We take 8 crystals of space group P3m1 and compare their density and mean nearest-neighbour distance, calculated with r2SCAN using VASP 6.6.1.

```json
[
  {"crystal": "Ge2C", "density (g/cm³)": 5.7, "mean nearest-neighbour distance (Å)": 2.057},
  {"crystal": "ZrTiN2", "density (g/cm³)": 6.4, "mean nearest-neighbour distance (Å)": 2.195},
  {"crystal": "Hf5NbAl2C4", "density (g/cm³)": 10.1, "mean nearest-neighbour distance (Å)": 2.355},
  {"crystal": "Al5Ga3As8", "density (g/cm³)": 4.3, "mean nearest-neighbour distance (Å)": 2.454},
  {"crystal": "Al5GaAs6", "density (g/cm³)": 4.0, "mean nearest-neighbour distance (Å)": 2.457},
  {"crystal": "Mg2ZnAs2", "density (g/cm³)": 4.4, "mean nearest-neighbour distance (Å)": 2.607},
  {"crystal": "Ga5InSb6", "density (g/cm³)": 5.5, "mean nearest-neighbour distance (Å)": 2.665},
  {"crystal": "Hg2PbTe2S", "density (g/cm³)": 7.0, "mean nearest-neighbour distance (Å)": 2.805}
]
```

Knowing the density here tells you little about the mean nearest-neighbour distance. The mean nearest-neighbour distance spans from Ge2C, at 2.057 Å, to Hg2PbTe2S, at 2.805 Å.